### Crystals of space group I4/mmm and their density and volume per atom

We calculated the density and volume per atom of 8 crystals of space group I4/mmm with SevenNet-l3i5, using SevenNet 0.13.0. The results are given in the table. The mean atomic mass follows directly from the formula and was not calculated.

<table>
<tr><th>crystal</th><th>density (g/cm³)</th><th>volume per atom (Å³)</th><th>mean atomic mass (u)</th></tr>
<tr><td>Mg3ZnO4</td><td>4.288</td><td>9.8</td><td>25.29</td></tr>
<tr><td>Co3NiSi8</td><td>4.952</td><td>12.9</td><td>38.35</td></tr>
<tr><td>Ca2RuO4</td><td>4.498</td><td>12.9</td><td>35.03</td></tr>
<tr><td>Ba4Zr2SnPbO12</td><td>6.714</td><td>15.5</td><td>62.48</td></tr>
<tr><td>Sc2TeO2</td><td>4.830</td><td>17.2</td><td>49.90</td></tr>
<tr><td>Y2TeO2</td><td>5.709</td><td>19.6</td><td>67.48</td></tr>
<tr><td>Pt2Sn</td><td>14.203</td><td>19.8</td><td>169.62</td></tr>
<tr><td>La2TeO2</td><td>6.429</td><td>22.6</td><td>87.48</td></tr>
</table>

The volume per atom tends to be larger in crystals whose mean atomic mass is higher. The tendency does not hold for Ba4Zr2SnPbO12 and Sc2TeO2. Although the mean atomic mass of Ba4Zr2SnPbO12 is higher (62.48 u against 49.90 u), its volume per atom is smaller (15.5 Å³ against 17.2 Å³). For the 3 crystals that contain tellurium, the mean volume per atom is 19.8 Å³, against 14.2 Å³ for the rest.